Crystals with the rock-salt structure: band gaps

Listed below are 10 crystals with the rock-salt structure together with their band gaps, as calculated in GPAW at the PBE0@PBE level. The crystal structures had been relaxed beforehand with a different method, PBEsol. Unlike the other columns, the mean atomic mass is fixed by the formula and was not computed.

```
crystal  mean atomic mass (u)  band gap (eV)
GaN                     41.87            2.4
MgO                     20.15            7.2
RbCl                    60.46            7.1
MgTe                    75.95            1.7
CaS                     36.07            4.2
SrS                     59.84            4.2
CdS                     72.23            1.8
RbBr                    82.69            6.3
NaI                     74.95            5.4
CsI                    129.91            5.7
```

We find no clear pattern linking the mean atomic mass to the band gap in this set. Of the crystals listed, MgO has the largest band gap (7.2 eV) and MgTe the smallest (1.7 eV).